### Calculated minimum direct gaps of crystals with the zinc-blende structure

For 11 crystals with the zinc-blende structure, the minimum direct gaps come from calculations with PBE in Elk 10.4.9. The table collects them. The crystal structures were relaxed beforehand with another method, LDA. The mean atomic mass is not a result of the calculations. It follows from the formula.

```
crystal  mean atomic mass (u)  minimum direct gap (eV)
HfC                        95                     0.24
MgTe                       76                     2.58
InP                        73                     0.79
SnC                        65                     0.91
SiGe                       50                     1.91
GaP                        50                     2.07
TiC                        30                     0.38
AlP                        29                     3.38
BP                         21                     3.45
MgO                        20                     3.81
SiC                        20                     4.56
```

The minimum direct gap and the mean atomic mass tend to move in opposite directions. A larger minimum direct gap usually comes with a lower mean atomic mass. An exception to the trend: MgTe has a larger minimum direct gap than TiC (2.58 eV against 0.38 eV), but a higher mean atomic mass (76 u against 30 u).